# Computed heat capacity at 300 K and shear modulus across crystals that contain indium

We report the heat capacity at 300 K and shear modulus of 13 crystals that contain indium, calculated at the r2SCAN level with VASP 6.6.1. The mean atomic mass is not a calculated result but follows directly from the formula.

```
crystal       structure  isobaric heat capacity at 300 K (J/(K·mol of atoms))  shear modulus (GPa)  mean atomic mass (u)
InAu2            I4/mmm                                                  26.5                   13                 169.6
InP            P4_2/mnm                                                  22.7                   24                  72.9
Sc3InO            Pm-3m                                                  23.2                   66                  53.1
InAs        zinc blende                                                  23.8                   29                  94.9
InP         zinc blende                                                  22.6                   35                  72.9
InBiTe2            R-3m                                                  25.7                   23                 144.8
GaInCu2Se4          I-4                                                  24.0                   27                  78.4
InPd3        Cu3Au type                                                  25.3                   43                 108.5
V2In             I4/mmm                                                  23.8                   92                  72.2
InCu3        Cu3Au type                                                  25.2                   40                  76.4
InSe               Pnnm                                                  24.1                   18                  96.9
InN            wurtzite                                                  19.5                   57                  64.4
Al2InNi3          P-3m1                                                  23.7                   63                  57.5
```

As a general tendency, the heat capacity at 300 K is higher in crystals whose mean atomic mass is higher. An exception appears for InP (zinc blende) and Al2InNi3, where InP (zinc blende) has the higher mean atomic mass (72.9 u against 57.5 u) but a lower heat capacity at 300 K (22.6 J/(K·mol of atoms) against 23.7 J/(K·mol of atoms)).